A table of distance to the site's neighbours and change in volume per atom for indium-doped crystals that contain germanium

Here we have calculated the distance to the site's neighbours and change in volume per atom for 6 indium-doped crystals that contain germanium, using rev-vdW-DF2 as the method and CP2K 2026.2 as the program, and collected the results in a table.

```
crystal	crystal structure	defect	mean distance to neighbours (Å)	change in volume (%)
SiGe	Pmma	In-doped, cell of 32 atoms	2.5773	2.04
LaIrGe3	I4mm	In-doped, cell of 25 atoms	2.5995	1.44
Ge	P6_3/mmc	In-doped, cell of 32 atoms	2.6040	1.42
SiGe2Sn	R3m	In-doped, cell of 28 atoms	2.6192	-0.30
Ge7Sn	P3m1	In-doped, cell of 32 atoms	2.6373	-0.27
Ge3SnTe3Se	Pm	In-doped, cell of 32 atoms	3.1420	-0.78
```

As a rule of thumb for this table, a larger change in volume per atom mostly comes with a smaller distance to the site's neighbours, even if not every pair of crystals follows it. An exception can be found in In-doped Ge7Sn and In-doped SiGe2Sn. With −0.27 %, In-doped Ge7Sn has a larger change in volume per atom than In-doped SiGe2Sn with −0.30 %, yet its distance to the site's neighbours (2.6373 Å) is larger than the distance to the site's neighbours of In-doped SiGe2Sn (2.6192 Å). The mean change in volume per atom is −0.45 % for the 3 crystals that contain tin and 1.63 % for the crystals that remain.